# Calculated formation energy, density and mean nearest-neighbour distance of crystals of space group Amm2

The formation energy, density and mean nearest-neighbour distance of 15 crystals of space group Amm2 are shown below. They were computed with MACE at the MACE-MPA-0 level. The mean atomic mass comes from the formula alone, not from the calculations.

| crystal | mean atomic mass (u) | formation energy (eV/atom) | density (g/cm³) | mean nearest-neighbour distance (Å) |
|---|---|---|---|---|
| Ca2ZrTiO6 | 32 | -3.270 | 3.64 | 2.01 |
| Li4Fe3MoP4 | 35 | -0.599 | 4.08 | 2.37 |
| Cu5PS4Cl2 | 46 | -0.305 | 4.37 | 2.22 |
| K3Ta2NbB2O12 | 39 | -2.746 | 4.80 | 1.86 |
| MgZn7O8 | 38 | -1.717 | 5.11 | 2.00 |
| Ti3VCN3 | 31 | -1.438 | 5.51 | 2.08 |
| Sc3BiSe2O4 | 57 | -2.479 | 5.82 | 2.31 |
| Sr2TiPbO6 | 53 | -2.516 | 6.03 | 2.08 |
| Cd2Pb4TeSe4S | 127 | -0.474 | 7.34 | 2.85 |
| Ga2CoAg | 77 | 0.031 | 7.49 | 2.49 |
| Zr3Ru2WSi3 | 83 | -0.832 | 8.43 | 2.58 |
| Ni5PdGe3 | 69 | -0.308 | 9.07 | 2.40 |
| FeWSi2 | 74 | -0.066 | 9.44 | 2.40 |
| Cu2AuSn | 111 | 0.005 | 11.12 | 2.72 |
| PdPt5SiGe2 | 139 | -0.498 | 15.07 | 2.50 |

The formation energy ranges from -3.270 eV/atom for Ca2ZrTiO6 to 0.031 eV/atom for Ga2CoAg. The table shows a tendency. The larger the mean nearest-neighbour distance, the higher the formation energy, in most cases.

Compare Zr3Ru2WSi3 and Cu5PS4Cl2. The mean nearest-neighbour distance is 2.58 Å for Zr3Ru2WSi3 and 2.22 Å for Cu5PS4Cl2. The formation energy is -0.832 eV/atom for Zr3Ru2WSi3 and -0.305 eV/atom for Cu5PS4Cl2. So Zr3Ru2WSi3 has the larger mean nearest-neighbour distance but the lower formation energy. The mean nearest-neighbour distance of Ca2ZrTiO6 and MgZn7O8 is nearly the same (2.01 Å and 2.00 Å). Their formation energy values, -3.270 eV/atom and -1.717 eV/atom, are clearly apart. The table holds 5 crystals that contain oxygen. The mean formation energy is -2.546 eV/atom for these and -0.448 eV/atom for the rest.